**Comparing electron affinity, minimum direct gap and ionisation energy in films with (010) faces**

What the table holds is the electron affinity, minimum direct gap and ionisation energy of 15 films with (010) faces, and every value comes from an SCAN calculation run in VASP. For the structures, we used ones already relaxed with PBE, a separate method from the one used here.

| crystal | crystal structure | film | electron affinity (eV) | minimum direct gap (eV) | ionisation energy (eV) |
|---|---|---|---|---|---|
| La2YSc3In3N9(010) | – | 7 Å, La at the surface | 1.895 | 1.823 | 3.452 |
| MgSiN2(010) | Pna2_1 | 16.2 Å | 2.273 | 3.663 | 5.729 |
| NaAlO2(010) | Pna2_1 | 10.6 Å | 2.448 | 3.536 | 5.939 |
| PbCO3(010) | Pnma | 10.5 Å | 3.349 | 3.791 | 7.139 |
| Zn2Cd3TeSe4(010) | Cm | 4.3 Å | 3.599 | 2.340 | 5.939 |
| BeCd2Se2S(010) | Imm2 | 6.1 Å | 3.731 | 1.678 | 5.409 |
| AlGa2P2N(010) | – | 7 Å, P at the surface | 3.757 | 2.123 | 5.790 |
| Ga5Sb2As3(010) | Cm | 4.2 Å | 3.876 | 1.649 | 5.206 |
| ZnAs(010) | Pbca | 11.0 Å | 3.966 | 1.287 | 4.942 |
| Li2ScBiS4(010) | C2/m | 9.5 Å | 3.979 | 1.544 | 5.340 |
| AlGa2As2P(010) | Imm2 | 8.0 Å | 4.044 | 1.703 | 5.377 |
| Al2InAs3(010) | Imm2 | 18.7 Å | 4.254 | 1.443 | 5.327 |
| SiGe2C3(010) | Cm | 9.6 Å | 4.580 | 0.428 | 4.785 |
| NbVO5(010) | Cm | 3.7 Å | 4.696 | 2.585 | 7.216 |
| SiO2(010) | – | 9 Å, O at the surface | 4.814 | 2.094 | 6.908 |

As a rough rule in this table, a larger minimum direct gap goes along with a higher ionisation energy, with some exceptions. One exception is La2YSc3In3N9(010) against Li2ScBiS4(010): La2YSc3In3N9(010) has the larger minimum direct gap (1.823 eV against 1.544 eV), yet its ionisation energy is lower, 3.452 eV against 5.340 eV. If you put MgSiN2(010) next to SiO2(010), you see the tendency fail again. The minimum direct gap of MgSiN2(010) is larger (3.663 eV against 2.094 eV), but its ionisation energy (5.729 eV) is lower than that of SiO2(010) (6.908 eV). Nothing in the table has a minimum direct gap above that of PbCO3(010), 3.791 eV, or below that of SiGe2C3(010), 0.428 eV.